The table lists the formation energy and mean nearest-neighbour distance of 11 crystals that contain lanthanum, calculated with PBEsol in VASP.

```
crystal             formation energy (eV/atom)  mean nearest-neighbour distance (Å)
LaTiO3 (R-3c)                          -3.3547                               2.0789
LiLaTa2O6 (P4/mmm)                     -2.8096                               2.1488
CsLaTa2O6 (Fm-3m)                      -2.7544                               2.1988
La2GaPt2As (Imm2)                      -1.1396                               2.7076
LaCeCu4 (F-43m)                        -0.0283                               2.7659
LaScIn6 (P4/mmm)                       -0.4468                               3.1761
LaScO3 (I4/mcm)                        -3.5925                               2.1382
LaNbS4 (I4_1/a)                        -1.3329                               2.3918
LaLu5ScAlO12 (Cm)                      -3.4924                               2.0332
La4Mn3FeSi4 (Pmm2)                     -0.5443                               2.5732
Ca3La3CdPb (R-3m)                      -0.2241                               3.4774
```

The largest and smallest values of the mean nearest-neighbour distance are those of Ca3La3CdPb (3.4774 Å) and LaLu5ScAlO12 (2.0332 Å). Where the mean nearest-neighbour distance is larger, the formation energy is mostly higher too. La2GaPt2As and La4Mn3FeSi4 are one exception. La2GaPt2As has the larger mean nearest-neighbour distance of the two, 2.7076 Å compared with 2.5732 Å, while its formation energy, -1.1396 eV/atom, is lower than that of La4Mn3FeSi4, -0.5443 eV/atom.